Here we collect calculated values of the density of states near the Fermi level and surface energy for 12 films with (001) faces. Every value comes from r2SCAN calculations run in VASP 6.6.1.

\begin{tabular}{lrrrr}
\hline
crystal & crystal structure & film & DOS within 0.2 eV of the Fermi level (states/eV per atom) & surface energy (J/m²) \\
\hline
MoB(001) & Cmcm & 6.1 Å & 0.63 & 3.6 \\
NbPt8(001) & I4/mmm & 3.9 Å & 0.95 & 2.2 \\
Pt(001) & fcc & 9.8 Å & 1.67 & 2.1 \\
MgAl2Cu(001) & Cmcm & 3.5 Å & 0.71 & 1.6 \\
CoNiSi2(001) & P2\_1 & 8.8 Å & 0.48 & 1.4 \\
Pd4S(001) & P-42\_1c & 8.3 Å & 0.61 & 1.4 \\
Ni3Sn4(001) & C2/m & 10.0 Å & 0.54 & 1.0 \\
Mg4Ni3(001) & C2/m & 10.7 Å & 0.66 & 0.9 \\
YAs(001) & rock salt & 23.0 Å & 0.05 & 0.7 \\
Sr2CrO4(001) & I4/mmm & 12.6 Å & 0.45 & 0.7 \\
MgZn2(001) & C2/c & 7.2 Å & 0.30 & 0.5 \\
GaP(001) & rock salt & 10.2 Å & 0.47 & 0.4 \\
\hline
\end{tabular}

For the surface energy, the extremes are MoB(001) (3.6 J/m²) and GaP(001) (0.4 J/m²), the former being the highest and the latter the lowest. As a general trend, a crystal with a higher density of states near the Fermi level tends to have a higher surface energy too. One case running against this is Mg4Ni3(001), whose density of states near the Fermi level (0.66 states/eV per atom) exceeds that of CoNiSi2(001) (0.48 states/eV per atom) while its surface energy (0.9 J/m²) is lower than that of CoNiSi2(001) (1.4 J/m²). Another counter-example is given by GaP(001) and YAs(001). Although GaP(001) has a higher density of states near the Fermi level (0.47 states/eV per atom, against 0.05 states/eV per atom for YAs(001)), its surface energy of 0.4 J/m² is lower than the 0.7 J/m² found for YAs(001).